### Crystals that contain zirconium and their calculated elastic constant C33, Young's modulus and transverse speed of sound

For 11 crystals that contain zirconium, the elastic constant C33, Young's modulus and transverse speed of sound were calculated with r2SCAN, using the unnamed code, and the results are collected in the table.

| crystal | structure | C33 (GPa) | Young's modulus (GPa) | transverse speed of sound (km/s) |
|---|---|---|---|---|
| ZrHfSe4 | I-4m2 | 39 | 76 | 2.256 |
| ZrGeTe | P4/nmm | 25 | 83 | 2.294 |
| Zr2RuN | P6_3/mmc | 389 | 229 | 3.279 |
| ZrSF2 | P4/mmm | 324 | 114 | 3.725 |
| ZrHfGe2O8 | I-4 | 331 | 265 | 3.745 |
| ZrW3C4 | R-3m | 536 | 474 | 3.772 |
| Zr2HfNbN4 | P-6m2 | 552 | 406 | 4.203 |
| ZrHfTi2N4 | P4mm | 515 | 414 | 4.548 |
| Zr2TiNbN4 | P4/mmm | 564 | 411 | 4.813 |
| ZrTi2NbN4 | P4mm | 560 | 418 | 5.021 |
| ZrTiC2 | I4_1/amd | 492 | 414 | 5.431 |

No crystal here exceeds Zr2TiNbN4 in elastic constant C33, which reaches 564 GPa, and none falls below ZrGeTe, which comes to 25 GPa. As a rule, where the elastic constant C33 is higher, the transverse speed of sound is higher too. Zr2HfNbN4 and ZrTiC2 go against this tendency: Zr2HfNbN4 has the higher elastic constant C33 (552 GPa against 492 GPa), yet its transverse speed of sound is lower, 4.203 km/s against 5.431 km/s. Splitting the table into the 3 crystals that contain niobium and the rest gives mean elastic constant C33 values of 559 GPa and 331 GPa.

The calculations describe each crystal as given, but they do not tell whether all of them can be made. Some of them exist only on paper.